**Calculated volume per atom and density of crystals with the antifluorite structure**

The calculations cover 8 crystals with the antifluorite structure. They were run with LDA in SIESTA. The table collects the resulting volume per atom and density. The column for mean atomic mass comes from the chemical formula alone.

| crystal | mean atomic mass (u) | volume per atom (Å³) | density (g/cm³) |
|---|---|---|---|
| Be2Si | 15.37 | 11.8 | 2.2 |
| Mg2C | 20.21 | 13.2 | 2.5 |
| Al2Ni | 37.55 | 14.5 | 4.3 |
| Mg2Si | 25.56 | 20.8 | 2.0 |
| Mg2Ge | 40.41 | 21.1 | 3.2 |
| Mg2Sn | 55.77 | 25.0 | 3.7 |
| Mg2Pb | 85.27 | 26.0 | 5.4 |
| In2Sn | 116.12 | 29.2 | 6.6 |

A higher mean atomic mass usually means a larger volume per atom in this table. The link is a tendency, not an exact one. An exception appears with Al2Ni and Mg2Si. Of the two, Al2Ni has the higher mean atomic mass: 37.55 u versus 25.56 u. Its volume per atom, however, is smaller: 14.5 Å³ versus 20.8 Å³. Down one group, in the series Mg2C 13.2 Å³, Mg2Si 20.8 Å³, Mg2Ge 21.1 Å³, Mg2Sn 25.0 Å³, Mg2Pb 26.0 Å³, the volume per atom increases steadily.